## Arsenic-doped crystals and their calculated maximum gap near the Fermi level and distance to the site's neighbours

Below, maximum gap near the Fermi level and distance to the site's neighbours for 14 arsenic-doped crystals. All of it was calculated in VASP at the r2SCAN level.

| crystal | crystal structure | defect | max. gap near the Fermi level (eV) | mean distance to neighbours (Å) |
|---|---|---|---|---|
| SiGe2Sn | I-42d | As-doped, cell of 32 atoms | 0.29 | 2.57 |
| SiGe | wurtzite | As-doped, cell of 36 atoms | 0.32 | 2.44 |
| Si5Ge2C | I-4 | As-doped, cell of 32 atoms | 0.46 | 2.39 |
| Na2PdC2 | P-3m1 | As-doped, cell of 30 atoms | 0.74 | 1.70 |
| ZnCdSe2 | P3m1 | As-doped, cell of 36 atoms | 0.84 | 2.53 |
| Ga2GeS | I-42d | As-doped, cell of 32 atoms | 1.02 | 2.47 |
| PbPTe3 | – | As-doped, sheet, cell of 30 atoms | 1.19 | 2.54 |
| LaCuTeO | P4/nmm | As-doped, cell of 32 atoms | 1.41 | 2.42 |
| SrCa4S5 | R-3m | As-doped, cell of 30 atoms | 1.62 | 2.95 |
| Mg3TeSeS | Imm2 | As-doped, cell of 30 atoms | 1.77 | 2.64 |
| WS2 | – | As-doped, sheet, cell of 36 atoms | 1.85 | 2.57 |
| Li3NbS4 | P-43m | As-doped, cell of 32 atoms | 2.04 | 2.70 |
| ZnS | zinc blende | As-doped, cell of 32 atoms | 2.34 | 2.38 |
| SiC | P6_3mc | As-doped, cell of 32 atoms | 2.43 | 1.94 |

The largest distance to the site's neighbours belongs to As-doped SrCa4S5, at 2.95 Å, and the smallest distance to the site's neighbours to As-doped Na2PdC2, at 1.70 Å. Knowing the distance to the site's neighbours here tells you little about the maximum gap near the Fermi level. Same distance to the site's neighbours roughly, 2.42 Å for As-doped LaCuTeO and 2.38 Å for As-doped ZnS, but a clear gap in maximum gap near the Fermi level, 1.41 eV against 2.34 eV.